This table covers 11 crystals of three elements. Its columns give the volume per atom and formation energy. The numbers come from SevenNet-0 calculations run in SevenNet.

| crystal | structure | volume per atom (Å³) | formation energy (eV/atom) |
|---|---|---|---|
| ZnCdO2 | P-4m2 | 14.6 | -1.2282 |
| ZnGeO3 | Pnma | 9.7 | -1.4916 |
| Al5GaAs6 | C2/m | 18.9 | -0.1849 |
| Ga3PO7 | R3m | 11.5 | -2.0179 |
| PbBi2Te4 | I-4m2 | 37.8 | -0.2170 |
| ZrTiO4 | P2_1/c | 12.0 | -3.1778 |
| PtPbF6 | R-3m | 14.3 | -1.7342 |
| Mn3Al3Co2 | P-6m2 | 13.4 | -0.2376 |
| Pd2BiSb | P-6m2 | 22.3 | -0.3828 |
| In2Pt8Te | P4/mmm | 17.6 | -0.2996 |
| Al2GaNi2 | P3m1 | 13.9 | -0.5606 |

Let us start with the volume per atom. PbBi2Te4 has the largest volume per atom in the table, at 37.8 Å³. ZnGeO3 has the smallest, at 9.7 Å³. The formation energy and the volume per atom tend to move together. Where the formation energy is higher, the volume per atom is usually larger too. A few crystals may not follow this. Here is one exception. The formation energy of Mn3Al3Co2 is -0.2376 eV/atom, and that of ZnCdO2 is -1.2282 eV/atom. So Mn3Al3Co2 has the higher formation energy. But the volume per atom of Mn3Al3Co2 is smaller: 13.4 Å³, compared with 14.6 Å³ for ZnCdO2. Now split the table into two groups. 4 crystals contain oxygen. Their mean volume per atom is 11.9 Å³. The remaining crystals have a mean volume per atom of 19.7 Å³.